## Calculated mean nearest-neighbour distance, layer spacing and band gap of sheets that contain tin

We calculated the mean nearest-neighbour distance, layer spacing and band gap of 14 sheets that contain tin. The method was rev-vdW-DF2, and the program was VASP 6.6.1.

```
crystal                         form  mean nearest-neighbour distance (Å)  layer spacing (Å)  band gap (eV)
SnPbSe3                     3 layers                                 2.81              9.743           0.00
GeSnTeS                     2 layers                                 2.66              5.950           0.16
SnSb2Te4     turned 180°, Te over Te                                 3.07             15.063           0.55
SnPbTeSe2                   2 layers                                 2.86              9.958           0.00
CdSnS2                      3 layers                                 2.56              7.693           0.38
SnPbCl2O2                   2 layers                                 2.22              8.363           2.07
Ge3SnAsS2Cl                 2 layers                                 2.50             10.697           0.00
VSnSe4                      2 layers                                 2.52              5.883           0.00
SnS2                        5 layers                                 2.59              5.853           1.27
HfSnS4                      2 layers                                 2.56              5.899           0.20
CuSnS2                      5 layers                                 2.44              3.728           0.00
Si2SnC3                     2 layers                                 1.84              9.677           0.00
NbSn2BiO6                   2 layers                                 2.08              6.659           1.98
BaSnF4                      2 layers                                 2.35             11.014           3.51
```

Knowing the mean nearest-neighbour distance of a crystal here does not tell us much about its band gap.